Table of minimum optical phonon frequency, volume per atom and maximum zone-centre phonon frequency without LO shift for crystals of three elements

This page collects minimum optical phonon frequency, volume per atom and maximum zone-centre phonon frequency without LO shift for 8 crystals of three elements. All values come from r2SCAN calculations in VASP.

```
crystal,structure,min. optical phonon at Γ (cm⁻¹),volume per atom (Å³),"max. phonon at Γ, no LO shift (cm⁻¹)"
TiAlCo2,P4/mmm,200.89,12.273,402.57
TiCo2Ir,P4/mmm,167.26,12.279,267.17
ZrSiO4,Cmmm,143.33,10.300,857.16
In3BN4,P-43m,123.65,12.534,688.84
GaAlP2,I-42d,118.89,20.378,446.79
Ga4Sb3N,P-43m,66.61,23.564,411.89
InCuSe2,I-42d,55.22,24.578,210.51
Rb2VF6,Fm-3m,-777.09,17.011,603.63
```

For volume per atom, the values run between 10.300 Å³ for ZrSiO4 and 24.578 Å³ for InCuSe2. Crystals with a larger volume per atom mostly have a lower minimum optical phonon frequency. One departure is seen for Ga4Sb3N, whose volume per atom of 23.564 Å³ is larger than the 17.011 Å³ of Rb2VF6, while its minimum optical phonon frequency of 66.61 cm⁻¹ is higher than the −777.09 cm⁻¹ of Rb2VF6. Negative frequencies in the table mark imaginary modes. When one appears, the structure is not stable as given.